### Computed work function, density of states near the Fermi level and mean nearest-neighbour distance for a set of sheets that contain sulfur

Listed below are the work function, density of states near the Fermi level and mean nearest-neighbour distance of 7 sheets that contain sulfur, as calculated using r2SCAN+D3(BJ)-ATM and the unnamed code.

| crystal | form | work function (eV) | DOS within 0.2 eV of the Fermi level (states/eV per atom) | mean nearest-neighbour distance (Å) |
|---|---|---|---|---|
| TaS2 | 5 layers | 6.09 | 0.7 | 2.4677 |
| ReMoS4 | 2 layers | 4.55 | 0.5 | 2.3801 |
| VWS4 | 2 layers | 6.02 | 0.4 | 2.3594 |
| TaSnS4 | single layer | 5.59 | 0.4 | 2.4865 |
| Nb2PdSe2S4 | single layer | 5.44 | 0.2 | 2.4270 |
| TaWS4 | single layer | 5.98 | 0.3 | 2.4221 |
| NbSnS4 | 3 layers | 5.81 | 0.4 | 2.4811 |

The largest mean nearest-neighbour distance in the table is that of TaSnS4, at 2.4865 Å, whereas VWS4, at 2.3594 Å, has the smallest. The mean nearest-neighbour distance and the density of states near the Fermi level appear to be unrelated in this table.